Crystals of three elements: maximum atomic spin moments

Calculations with PBEsol in CP2K supplied the maximum atomic spin moments shown for the 6 crystals of three elements in this table. The mean atomic mass needs no calculation of this kind, since it is fixed by the formula of each crystal.

| crystal | max. spin moment of an atom (μB) | mean atomic mass (u) |
|---|---|---|
| SrMnBi2 (I4/mmm) | 4.361 | 140.13 |
| Mn3PtN (R-3m) | 2.528 | 74.78 |
| LaFeO3 (Pnma) | 2.842 | 48.55 |
| LaFeO3 (cubic perovskite) | 2.730 | 48.55 |
| TiAl2Ni (Heusler) | 0.000 | 40.13 |
| Na3CeF6 (Fm-3m) | 1.020 | 32.31 |

As a rule, though with exceptions, a crystal whose mean atomic mass is higher also has a larger maximum atomic spin moment. Not every pair follows it, however. For Mn3PtN the mean atomic mass is 74.78 u and for LaFeO3 (Pnma) it is 48.55 u, so Mn3PtN has the higher mean atomic mass, but its maximum atomic spin moment of 2.528 μB is smaller than the 2.842 μB found for LaFeO3 (Pnma).